**Calculated substitution energy, distance to the site's neighbours and change in volume per atom of tin-doped crystals that contain palladium**

For 6 tin-doped crystals that contain palladium, substitution energy, distance to the site's neighbours and change in volume per atom were calculated with PET-MAD-S 1.6 using UPET. The results are given below.

| crystal | crystal structure | defect | substitution energy (eV) | mean distance to neighbours (Å) | change in volume (%) |
|---|---|---|---|---|---|
| AlPd | P2_13 | Sn-doped, cell of 32 atoms | 1.2 | 2.6876 | 1.8 |
| In7Pd3 | Im-3m | Sn-doped, cell of 40 atoms | 0.3 | 2.7574 | 0.1 |
| Sr2InPd2 | C2/c | Sn-doped, cell of 30 atoms | −0.3 | 2.7713 | −0.2 |
| ZnAl4Pd | I422 | Sn-doped, cell of 24 atoms | 1.4 | 2.7789 | 3.7 |
| InPd | R-3m | Sn-doped, cell of 32 atoms | 0.2 | 2.9830 | 0.2 |
| In3Pd2 | P-3m1 | Sn-doped, cell of 30 atoms | 0.3 | 3.0316 | 0.2 |

A larger change in volume per atom mostly goes with a higher substitution energy in this table. Compared with Sn-doped In7Pd3, Sn-doped InPd has a larger change in volume per atom (0.2 % against 0.1 %) but a lower substitution energy (0.2 eV against 0.3 eV), contrary to the tendency. Of all entries, Sn-doped ZnAl4Pd shows the highest substitution energy (1.4 eV) and Sn-doped Sr2InPd2 the lowest (−0.3 eV).